# Results for crystals that contain selenium: densities of states near the Fermi level

The table lists the densities of states near the Fermi level of 14 crystals that contain selenium, which we calculate with r2SCAN in VASP. A relaxation with PBEsol precedes these calculations and fixes the structures. The mean atomic mass does not come from the calculations. It follows from the formula.

| crystal | structure | mean atomic mass (u) | DOS within 0.2 eV of the Fermi level (states/eV per atom) |
|---|---|---|---|
| NiCuSe2S2 | P2/m | 57 | 0.525 |
| Al2GaInSe6 | P-3m1 | 71 | 0.366 |
| Mg2CdSnSe4 | P4/mmm | 74 | 0.073 |
| Nb2Se5 | I4/mmm | 83 | 0.491 |
| Zn3Te2Se | P-3m1 | 88 | 0.319 |
| TaVSe5 | Pm | 90 | 0.555 |
| InAgSe2 | P4/nmm | 95 | 0.269 |
| InAgSe2 | P3m1 | 95 | 0.154 |
| TaCuSe3 | Amm2 | 96 | 0.456 |
| ZnPbSe2 | R-3m | 108 | 0.027 |
| Cd3Te2Se | P-3m1 | 112 | 0.241 |
| GaAuTeSe | P3m1 | 118 | 0.165 |
| FePb2TeSe2 | P3m1 | 126 | 0.510 |
| CdHgTeSe | P4/mmm | 130 | 0.319 |

The density of states near the Fermi level spans from 0.027 states/eV per atom for ZnPbSe2 to 0.555 states/eV per atom for TaVSe5. In this table the mean atomic mass and the density of states near the Fermi level show no clear relation.